Crystals that contain nickel: volume per atom and density

The table below lists the volume per atom and density of 17 crystals that contain nickel, calculated with PBE in VASP 6.6.1. The mean atomic mass needs no calculation, since it follows from the formula alone.

```
crystal          structure  volume per atom (Å³)  density (g/cm³)  mean atomic mass (u)
Sr2Ni                Pn-3m                 43.42              3.0                 77.98
Al4Ni                 R-3c                 15.68              3.5                 33.32
Cd3NiO               Pm-3m                 18.51              7.4                 82.38
Ni2Ge               P6/mmm                 12.45              8.4                 63.34
NiGe3O4              I-43m                 12.14              5.8                 42.57
Ti3Al4Ni             Im-3m                 15.25              4.2                 38.78
KNi2                P6/mmm                 22.88              3.8                 52.16
Al3NiSn             P4/mmm                 18.95              4.5                 51.67
NiCu5                P-62m                 11.79              8.8                 62.74
Ni3Cu                P-6m2                 11.15              8.9                 59.91
Ni4Si3                  Cm                 12.42              6.1                 45.58
Ni3F                I4/mmm                 11.14              7.3                 48.77
Ni2Cu3               P-3m1                 11.50              8.9                 61.60
CoNi3Si8             Pm-3m                 13.18              4.8                 38.31
Al3Ni2Pd             P-3m1                 12.99              6.5                 50.79
Ni4Cu             P6_3/mmc                 11.09              8.9                 59.66
NbNiTe3   cubic perovskite                 31.26              5.7                106.88
```

There is a general tendency for the volume per atom to fall as the density rises: a higher density mostly goes with a smaller volume per atom. The trend does not hold everywhere. Compare Cd3NiO and NiGe3O4, with a density of 7.4 g/cm³ and 5.8 g/cm³ respectively. Although Cd3NiO has the higher density, its volume per atom of 18.51 Å³ is larger than the 12.14 Å³ found for NiGe3O4. Although Cd3NiO has the larger volume per atom, it is the denser of the two because its atoms are heavier on average: 82.38 u against 42.57 u for NiGe3O4. Since density is the mean atomic mass divided by the volume per atom, this accounts for the difference. Comparing NbNiTe3 with Al4Ni gives another counter-example: the density of NbNiTe3 is 5.7 g/cm³ and that of Al4Ni is 3.5 g/cm³, so NbNiTe3 has the higher density, but its volume per atom is larger, at 31.26 Å³ against 15.68 Å³. NbNiTe3 is denser than Al4Ni even though its atoms take up more room. The reason is its higher mean atomic mass, 106.88 u against 33.32 u, since density is simply mean atomic mass divided by volume per atom. For the 4 crystals that contain copper, the mean density comes to 8.9 g/cm³. For all other crystals it is 5.5 g/cm³.